# Results for crystals that contain tantalum: volume per atom, density and formation energy

We calculated the volume per atom, density and formation energy of 14 crystals that contain tantalum with PET-OMAD-S, using UPET 0.3.1, and collected the results in this table. No calculation is needed for the mean atomic mass, since the formula fixes it.

| crystal | volume per atom (Å³) | density (g/cm³) | mean atomic mass (u) | formation energy (eV/atom) |
|---|---|---|---|---|
| TaNb4CN4 (Amm2) | 10.8 | 9.6 | 62 | -1.16 |
| Ta3CN2 (Amm2) | 11.5 | 14.1 | 97 | -0.98 |
| ScTaB2 (Pmn2_1) | 11.8 | 8.7 | 62 | -0.71 |
| TaNb2C3 (P-3m1) | 11.0 | 10.1 | 67 | -0.65 |
| Ta5As4 (I4/m) | 18.1 | 12.3 | 134 | -0.56 |
| TaNbP2 (P-6) | 17.5 | 7.9 | 84 | -0.43 |
| Ta2Al3C4 (P6_3/mmc) | 11.0 | 8.2 | 55 | -0.32 |
| TaNb2Al7Cu (Cm) | 15.6 | 6.0 | 56 | -0.27 |
| Ta3Al5 (P4/mmm) | 16.0 | 8.8 | 85 | -0.22 |
| TiTaAl5W (P4/mmm) | 15.7 | 7.2 | 68 | -0.21 |
| TaNbTeC (Imm2) | 16.2 | 10.6 | 103 | -0.05 |
| Ta3SiC4 (P-43m) | 13.0 | 9.9 | 77 | 0.08 |
| ZrTaC2 (Pmmm) | 12.3 | 10.0 | 74 | 0.15 |
| LiTa2Mo (Heusler) | 15.7 | 12.3 | 116 | 0.18 |

Crystals with a higher mean atomic mass tend to have a larger volume per atom as well. Not every pair fits. The mean atomic mass of Ta3CN2 is higher than that of TiTaAl5W (97 u against 68 u), and still the volume per atom of Ta3CN2 is smaller (11.5 Å³ against 15.7 Å³).

A further case is LiTa2Mo compared with TaNbP2. With 116 u against 84 u, the mean atomic mass of LiTa2Mo is higher, yet its volume per atom is smaller: 15.7 Å³ for LiTa2Mo and 17.5 Å³ for TaNbP2. The largest volume per atom in the table belongs to Ta5As4, at 18.1 Å³, and the smallest volume per atom belongs to TaNb4CN4, at 10.8 Å³.